### Calculated values of mean nearest-neighbour distance, maximum atomic spin moment and density for crystals of space group P4/mmm that contain cadmium

In the table that follows, 9 crystals of space group P4/mmm that contain cadmium are listed together with their mean nearest-neighbour distance, maximum atomic spin moment and density. These values were not measured but calculated, with PBEsol in VASP. No calculation was needed for the mean atomic mass, which was obtained from the formula of each crystal.

```
crystal	mean nearest-neighbour distance (Å)	mean atomic mass (u)	max. spin moment of an atom (μB)	density (g/cm³)
Eu2ZnCd	3.201	120	6.6	7.69
MnCd3	2.928	98	3.5	8.83
MnCd2	2.747	93	3.4	7.34
VCd2Ge	2.793	87	1.8	8.19
Mn2Cd3Ni	2.770	84	3.4	8.85
Mn5CdSe	2.508	67	3.2	7.78
Mn5CdS	2.390	60	3.1	7.60
VCdSeO2	2.172	55	0.8	6.23
CdCoO2	2.226	51	2.6	7.44
```

As a tendency, the mean atomic mass increased along with the mean nearest-neighbour distance across the table. An exception was found in VCd2Ge and MnCd2. Although the mean nearest-neighbour distance was larger for VCd2Ge (2.793 Å) than for MnCd2 (2.747 Å), the mean atomic mass of VCd2Ge was lower: 87 u against 93 u. Among the crystals of the table, Eu2ZnCd had the largest mean nearest-neighbour distance, at 3.201 Å, and VCdSeO2 the smallest, at 2.172 Å.